Results for crystals that contain zinc: minimum optical phonon frequency and Debye temperature

This table gives calculated values of the minimum optical phonon frequency and Debye temperature for 11 crystals that contain zinc. All calculations were carried out with PET-OMat-S in UPET 0.3.1.

| crystal | structure | min. optical phonon at Γ (cm⁻¹) | elastic Debye temperature (K) |
|---|---|---|---|
| Mg3Zn2O5 | R-3m | 87.39 | 637.6 |
| ZnCuP | half-Heusler | 107.66 | 366.8 |
| ZnCdCo2O4 | Cm | 59.33 | 320.4 |
| ZnNiCuPt | Pmm2 | 95.25 | 296.1 |
| Zn5TeSeS3 | Imm2 | 46.84 | 292.3 |
| MnZnSeS | R3m | 58.64 | 269.6 |
| LiLu2ZnIn2 | P-6m2 | −34.36 | 223.3 |
| Ca2ZnPt | Amm2 | 86.57 | 216.8 |
| ZnPd4Pb | P-6m2 | −34.14 | 179.3 |
| Zn3In2 | R-3m | 43.33 | 169.4 |
| ZnSn5Se5S | Pm | 29.42 | 144.3 |

Of the crystals in the table, Mg3Zn2O5 has the highest Debye temperature (637.6 K) and ZnSn5Se5S the lowest Debye temperature (144.3 K). There is a general tendency for the minimum optical phonon frequency to rise with the Debye temperature: a higher Debye temperature mostly goes with a higher minimum optical phonon frequency. The trend does not hold everywhere. Compare Zn5TeSeS3 and Ca2ZnPt, with a Debye temperature of 292.3 K and 216.8 K respectively. Although Zn5TeSeS3 has the higher Debye temperature, its minimum optical phonon frequency of 46.84 cm⁻¹ is lower than the 86.57 cm⁻¹ found for Ca2ZnPt.

When reading the phonon frequencies, treat any negative value as an imaginary frequency. Such a frequency indicates that this form of the structure is not stable.